### Crystals of two elements: calculated energy of the first bright exciton and exciton binding energy

Calculated with HSE06+BSE in VASP, the energy of the first bright exciton and exciton binding energy of 7 crystals of two elements are collected in the table below. All geometries come from an earlier relaxation with HSE06. Mean atomic mass in the table comes from the chemical formula, not from the calculations.

```
crystal	structure	first bright exciton (eV)	binding energy of the lowest direct exciton (eV)	mean atomic mass (u)
CO2	I-42d	9.2	1.466	14.67
Y2O3	R-3c	5.5	0.751	45.16
MgO	wurtzite	4.5	0.669	20.15
TiO2	Fd-3m	3.8	1.215	26.62
ZnO2	Pa-3	3.6	1.061	32.46
GeS2	I-42d	3.3	0.587	45.58
NaO	P4_2/mnm	3.0	3.434	19.49
```

By and large, exciton binding energy decreases as mean atomic mass increases across these crystals. Compare ZnO2 with MgO. The mean atomic mass of ZnO2 is higher (32.46 u against 20.15 u), yet its exciton binding energy (1.061 eV) is larger than that of MgO (0.669 eV). The largest exciton binding energy in the table belongs to NaO (3.434 eV), the smallest to GeS2 (0.587 eV).